Elastic constant C13, Poisson's ratio, bulk modulus and Debye temperature of crystals of space group R-3m

These are calculated values, not measured ones: elastic constant C13, Poisson's ratio, bulk modulus and Debye temperature for 17 crystals of space group R-3m, computed with PET-OMAD-S using UPET 0.3.1.

```
crystal     C13 (GPa)  Poisson's ratio  bulk modulus (GPa)  elastic Debye temperature (K)
ZrVN2           208.8             0.29                 270                         664.58
Hf2Ti2VN5       190.8             0.26                 263                         608.94
Cu3AgRu4        130.5             0.35                 228                         371.91
MgGeN2           36.0             0.19                 193                         819.41
NaLaO2          128.2             0.33                 185                         495.05
Hf2SiC          111.1             0.29                 156                         358.23
Mg2GaIn3O8       99.3             0.33                 144                         457.12
NaRhO2           70.8             0.27                 124                         499.37
MgCu3            64.3             0.36                 101                         302.07
KTlO2            42.2             0.31                  78                         284.00
AlIn4Sb4As       49.4             0.35                  55                         188.75
BaTiF6           26.7             0.31                  54                         321.56
Zn3In2           39.3             0.38                  51                         170.61
RbYS2            25.3             0.25                  44                         298.85
Li4AgCl5         24.3             0.29                  36                         309.96
NaHF2            26.9             0.34                  31                         336.16
K3Cu3P2          20.6             0.31                  28                         223.06
```

ZrVN2 has the highest bulk modulus in the table at 270 GPa, and K3Cu3P2 the lowest bulk modulus at 28 GPa. There is a tendency for the bulk modulus to be higher where the elastic constant C13 is higher. The trend breaks for NaRhO2 and MgGeN2. Although NaRhO2 has the higher elastic constant C13 of the two (70.8 GPa and 36.0 GPa), its bulk modulus is lower, at 124 GPa against 193 GPa.